The table below lists the band gap, density and formation energy of 14 crystals that contain rubidium, calculated with PBE in VASP. The mean atomic mass in the table is not a result of the calculations. It follows directly from the chemical formula.

```
crystal                     band gap (eV)  density (g/cm³)  formation energy (eV/atom)  mean atomic mass (u)
RbPbBr3 (cubic perovskite)            1.8            4.136                     -1.3343                106.48
Rb2HfCdSe4 (P-6m2)                    0.0            4.484                     -0.8030                 97.22
RbBr (CsCl type)                      3.9            3.714                     -1.7837                 82.69
Rb5Ca2As3 (I4/mmm)                    0.0            3.243                     -0.5450                 73.23
RbNi2As2 (I4/mmm)                     0.0            5.280                     -0.3794                 70.54
CsRbW4O12 (F-43m)                     0.0            6.710                     -2.1607                 63.65
RbNaSe (Cmcm)                         1.2            2.928                     -0.9231                 62.48
Rb2PdCl4 (P4/mmm)                     1.6            2.893                     -1.4229                 59.88
RbLiSe (half-Heusler)                 2.0            2.816                     -0.8728                 57.13
RbSrCl3 (P4/mbm)                      4.9            2.647                     -2.2993                 55.89
RbLaZr2O6 (Amm2)                      3.2            5.688                     -3.2003                 50.28
Rb4InAgH8 (Cmmm)                      0.0            2.844                      0.0729                 40.90
RbAlCuN2 (P-4m2)                      0.0            3.926                     -0.1106                 40.80
RbLi3O2 (P-3m1)                       1.9            1.826                     -1.3882                 23.05
```

As a tendency, a crystal with a larger band gap has a lower formation energy. Not every pair fits. Take RbLiSe (band gap 2.0 eV, formation energy -0.8728 eV/atom) and CsRbW4O12 (band gap 0.0 eV, formation energy -2.1607 eV/atom): RbLiSe has the larger band gap, yet its formation energy is higher.